We calculated electronic permittivity, static permittivity and density for 9 crystals of three elements with r2SCAN+D3(BJ), using the unnamed code, and put the results in the table below.

<table>
<tr><th>crystal</th><th>structure</th><th>electronic relative permittivity</th><th>static relative permittivity</th><th>density (g/cm³)</th></tr>
<tr><td>CdTiO3</td><td>R3c</td><td>5.746</td><td>39.92</td><td>6.195</td></tr>
<tr><td>LaGaO3</td><td>R-3c</td><td>4.641</td><td>29.17</td><td>7.296</td></tr>
<tr><td>LaScO3</td><td>P-6m2</td><td>3.679</td><td>15.76</td><td>4.161</td></tr>
<tr><td>LiTaO2</td><td>P6_3/mmc</td><td>7.376</td><td>13.52</td><td>9.774</td></tr>
<tr><td>Si3GeO8</td><td>C2/m</td><td>3.417</td><td>11.06</td><td>4.871</td></tr>
<tr><td>CuPN2</td><td>I-42d</td><td>6.072</td><td>10.16</td><td>5.384</td></tr>
<tr><td>InAlN2</td><td>P-4m2</td><td>5.620</td><td>9.99</td><td>5.565</td></tr>
<tr><td>Al3AsP2</td><td>P3m1</td><td>7.581</td><td>9.65</td><td>2.866</td></tr>
<tr><td>AlCuS2</td><td>I-42d</td><td>6.018</td><td>7.86</td><td>3.551</td></tr>
</table>

In most cases, a crystal with a higher static permittivity also has a higher density. One exception is LaScO3 against InAlN2: LaScO3 has the higher static permittivity (15.76 versus 9.99), but its density is lower, 4.161 g/cm³ versus 5.565 g/cm³.